# Table of minimum direct gap and maximum zone-centre phonon frequency without LO shift for crystals that contain arsenic

We ran PBEsol calculations in the unnamed plane-wave code on 11 crystals that contain arsenic, and the table shows the resulting minimum direct gap and maximum zone-centre phonon frequency without LO shift.

```
crystal           minimum direct gap (eV)  max. phonon at Γ, no LO shift (cm⁻¹)
AlGa2AsP2 (Imm2)                     1.66                                426.76
CaAsCN (R3m)                         1.47                               1790.29
Ca4As2O (I4/mmm)                     1.33                                425.99
CaSiAs2 (I-42d)                      1.19                                410.73
Al3Ga2As5 (R3m)                      0.95                                378.24
Mg3As2 (Pn-3m)                       0.71                                355.00
Mg4As2S (P-6m2)                      0.64                                436.06
CaInAsSe (R3m)                       0.42                                219.83
GaBAs2 (R3m)                         0.35                                638.20
InNi2AsO6 (R3)                       0.30                                633.48
Al2In3SbAs4 (Cm)                     0.25                                343.50
```

Knowing the minimum direct gap of a crystal here does not tell you much about its maximum zone-centre phonon frequency without LO shift, since the two are not related in any obvious way. Averaged over the 3 crystals that contain indium, the minimum direct gap is 0.32 eV, compared with 1.04 eV for the rest. Of all the crystals in the table, AlGa2AsP2 has the largest minimum direct gap at 1.66 eV, while Al2In3SbAs4 has the smallest at 0.25 eV.